## Computed longitudinal speed of sound and Poisson's ratio for crystals of four elements

The following table gives calculated longitudinal speed of sound and Poisson's ratio for 9 crystals of four elements. The calculations used PBEsol and were carried out in the unnamed code.

| crystal | structure | longitudinal speed of sound (km/s) | Poisson's ratio |
|---|---|---|---|
| Be2Cd2Te3Se | C2 | 3.90 | 0.2959 |
| Th2AsPTe2 | P-4m2 | 3.97 | 0.2978 |
| Zn4CdTeSe4 | Imm2 | 4.04 | 0.3217 |
| Zn3CdSe2S2 | R3m | 4.50 | 0.3271 |
| V4Fe4BiSb3 | P-43m | 5.31 | 0.3571 |
| Ti2NiPtGe2 | P-4m2 | 5.54 | 0.2986 |
| SrNb2PbO6 | Fm-3m | 6.09 | 0.3610 |
| Sc3Al3Ga2Ni | P-62m | 6.77 | 0.1968 |
| TaNbAl2O8 | Cm | 7.43 | 0.3151 |

Of the crystals listed, SrNb2PbO6 has the highest Poisson's ratio (0.3610) and Sc3Al3Ga2Ni has the lowest Poisson's ratio (0.1968). Comparing the Poisson's ratio column with the longitudinal speed of sound column, we find no clear pattern between the two. Be2Cd2Te3Se and Ti2NiPtGe2 are close in Poisson's ratio, at 0.2959 and 0.2986, while their longitudinal speed of sound differs noticeably: 3.90 km/s for Be2Cd2Te3Se, 5.54 km/s for Ti2NiPtGe2.